**Calculated Drude plasma energy and product of resistivity and mean free path of crystals of three elements**

Listed here are 12 crystals of three elements together with their Drude plasma energy and product of resistivity and mean free path. The calculations used r2SCAN as implemented in the unnamed code.

| crystal | structure | Drude plasma energy (eV) | resistivity × mean free path (×10⁻¹⁶ Ω m²) |
|---|---|---|---|
| AlCuPd2 | I4/mmm | 7.1 | 10.498 |
| Zr3CN2 | P-3m1 | 7.1 | 8.933 |
| Ti3CN2 | P-3m1 | 6.6 | 7.788 |
| Al3Cu2Rh | P4/mmm | 5.9 | 11.479 |
| ZrNi2Si2 | I4/mmm | 5.4 | 9.644 |
| LuPd2Sn | Heusler | 4.9 | 13.832 |
| ScPd2Sn | Heusler | 4.5 | 14.020 |
| TiAl4Cu | I4/mmm | 4.5 | 10.202 |
| Al4CuMo | I4/mmm | 4.4 | 24.141 |
| TiPd2Sn | Heusler | 3.8 | 14.015 |
| VSiC2 | R3m | 3.3 | 14.925 |
| Sr3InO | Pm-3m | 3.1 | 21.856 |

Al4CuMo and Ti3CN2 mark the two ends of the range in product of resistivity and mean free path, with 24.141 ×10⁻¹⁶ Ω m² and 7.788 ×10⁻¹⁶ Ω m². As a rule, the entries with a larger product of resistivity and mean free path are those with a lower Drude plasma energy.

The trend does not hold for AlCuPd2 and ZrNi2Si2. Although the product of resistivity and mean free path of AlCuPd2 is larger (10.498 ×10⁻¹⁶ Ω m² versus 9.644 ×10⁻¹⁶ Ω m²), its Drude plasma energy is higher (7.1 eV versus 5.4 eV). Likewise, Al3Cu2Rh has a larger product of resistivity and mean free path than TiAl4Cu, 11.479 ×10⁻¹⁶ Ω m² compared with 10.202 ×10⁻¹⁶ Ω m², while its Drude plasma energy is higher, with 5.9 eV for Al3Cu2Rh and 4.5 eV for TiAl4Cu.